Listed here are the mean nearest-neighbour distance and maximum zone-centre phonon frequency without LO shift of 12 crystals that contain antimony, each value calculated with MACE-MPA-0 in MACE 0.3.16.

```
crystal       structure  mean nearest-neighbour distance (Å)  max. phonon at Γ, no LO shift (cm⁻¹)
Ga3B2SbAs3N3       P31m                               1.9308                                560.21
Cs2Na2Sb2O5          Cm                               2.1917                                678.38
Al3In3Sb4N2        P3m1                               2.4147                                632.38
AlGaSbP3           Imm2                               2.4267                                402.05
Ga3Sb2P            Imm2                               2.4829                                337.49
AlGaSb4As6         P3m1                               2.6180                                357.74
In2Ni3Sb         P6/mmm                               2.6386                                214.70
Ga3In2Sb5          Imm2                               2.7181                                195.87
LiAuSb           P4/nmm                               2.8274                                278.13
Y2Pt2BiSb           R3m                               2.8530                                162.60
SrCuSb         P6_3/mmc                               2.8865                                162.17
SnBiSbTe4         I-4m2                               3.0921                                104.85
```

No crystal here has a mean nearest-neighbour distance above that of SnBiSbTe4 (3.0921 Å) or below that of Ga3B2SbAs3N3 (1.9308 Å). The mean nearest-neighbour distance and the maximum zone-centre phonon frequency without LO shift tend to move in opposite directions, with some exceptions. I note Cs2Na2Sb2O5 and Ga3B2SbAs3N3 as one departure from the rule. The mean nearest-neighbour distance of Cs2Na2Sb2O5 (2.1917 Å) is larger than that of Ga3B2SbAs3N3 (1.9308 Å), and still its maximum zone-centre phonon frequency without LO shift, 678.38 cm⁻¹, is higher than 560.21 cm⁻¹.